The table covers 16 crystals that contain mercury. Their bulk modulus, transverse speed of sound, density and Poisson's ratio were not measured but calculated, using PET-MAD-S 1.6 as implemented in UPET.

```
crystal              bulk modulus (GPa)  transverse speed of sound (km/s)  density (g/cm³)  Poisson's ratio
Mg4Hg2Te3Se3 (P3m1)                41.7                             1.667             5.03            0.349
Sr3CaHg2Sn2 (P-4m2)                39.4                             2.215             6.31            0.189
Li2HgSiTeSe3 (Cm)                  33.9                             1.804             4.93            0.296
Cd2HgSe3 (P3m1)                    47.6                             1.508             6.28            0.363
CdHgS2 (Pmn2_1)                    57.3                             1.520             6.08            0.387
CdHgTeS (P3m1)                     46.2                             1.415             6.48            0.372
HgPbS2 (P4/mmm)                    61.8                             1.742             8.14            0.324
HgTe (P3_121)                      13.8                             0.925             8.19            0.282
CdHgTeS (R3m)                      46.1                             1.515             6.47            0.355
CdHg2S3 (P3m1)                     56.1                             1.372             6.52            0.398
Cu2HgSiSe2S2 (Fmm2)                65.9                             2.129             5.75            0.325
ZnCd2HgTe2Se2 (Pm)                 44.3                             1.605             6.17            0.340
MgZn3HgS5 (R3m)                    66.2                             2.344             4.51            0.334
MgCd2HgSe4 (I-42m)                 47.4                             1.669             5.60            0.352
Mg2Zn3Cd2HgTe8 (Cm)                40.5                             1.730             5.45            0.323
Hg4Te3Se (P-4m2)                   39.9                             1.192             7.70            0.374
```

A higher density tended to go with a lower transverse speed of sound in this table. Not every pair followed it. Sr3CaHg2Sn2 had a higher density than Mg4Hg2Te3Se3 (6.31 g/cm³ against 5.03 g/cm³), but a transverse speed of sound of 2.215 km/s, which was higher than the 1.667 km/s of Mg4Hg2Te3Se3. Likewise, HgPbS2 had a higher density than Cd2HgSe3, 8.14 g/cm³ compared with 6.28 g/cm³. Its transverse speed of sound, at 1.742 km/s, was nevertheless higher than the 1.508 km/s recorded for Cd2HgSe3. The density was about the same for HgPbS2 (8.14 g/cm³) and HgTe (8.19 g/cm³), while the transverse speed of sound was not: 1.742 km/s for HgPbS2, 0.925 km/s for HgTe.